The table lists the ionisation energy and band gap of 8 films with (010) faces, calculated with rev-vdW-DF2 in CP2K.

| crystal | crystal structure | film | ionisation energy (eV) | band gap (eV) |
|---|---|---|---|---|
| Ru2Te3S(010) | – | 13 Å, S at the surface | 5.2 | 0.16 |
| Ru2Te3Se(010) | – | 13 Å, Se at the surface | 5.1 | 0.22 |
| YIn2N3(010) | Immm | 9.6 Å | 4.3 | 0.26 |
| YSc3Ga2In3N9(010) | – | 7 Å, Ga at the surface | 4.9 | 0.28 |
| YSc3Al2In3N9(010) | – | 7 Å, Al at the surface | 4.9 | 0.70 |
| Lu2YSc3In3N9(010) | – | 7 Å, Lu at the surface | 4.2 | 1.05 |
| YScInN3(010) | – | 7 Å, Y at the surface | 4.2 | 1.17 |
| Si3Ge(010) | Imm2 | 6.4 Å, H-capped | 4.8 | 1.25 |

Crystals with a higher ionisation energy mostly have a smaller band gap. Compare YSc3Al2In3N9(010) with YIn2N3(010): the ionisation energy is 4.9 eV against 4.3 eV, while the band gap is 0.70 eV against 0.26 eV, so YSc3Al2In3N9(010) has the larger band gap despite the higher ionisation energy. Likewise, the ionisation energy of Si3Ge(010) is higher than that of Lu2YSc3In3N9(010), 4.8 eV against 4.2 eV, yet the band gap of Si3Ge(010) is larger, 1.25 eV against 1.05 eV.